**Calculated electronic permittivity, bulk modulus and density for crystals that contain iodine**

Here are 6 crystals that contain iodine. For each I give the electronic permittivity, bulk modulus and density as I calculated them at the LDA level with the unnamed code.

| crystal | structure | electronic relative permittivity | bulk modulus (GPa) | density (g/cm³) |
|---|---|---|---|---|
| La2I3Br3 | Amm2 | 5.60 | 25.9 | 5.81 |
| Sr4ICl7 | Pm | 3.70 | 45.7 | 4.05 |
| Ba4I5Cl3 | Pm | 4.25 | 30.6 | 5.14 |
| Pb4ICl7 | Pm | 6.11 | 33.7 | 6.57 |
| Ba4ICl7 | Pm | 3.71 | 40.6 | 4.53 |
| Ba4I7Cl | Pm | 4.67 | 28.9 | 5.52 |

I see a general trend: a higher electronic permittivity usually comes with a lower bulk modulus. An exception I noticed is Pb4ICl7: its electronic permittivity of 6.11 is above the 4.67 of Ba4I7Cl, but its bulk modulus, 33.7 GPa, is higher than the 28.9 GPa I get for Ba4I7Cl. Of all the crystals here, Sr4ICl7 has the highest bulk modulus, 45.7 GPa, and La2I3Br3 the lowest bulk modulus, 25.9 GPa.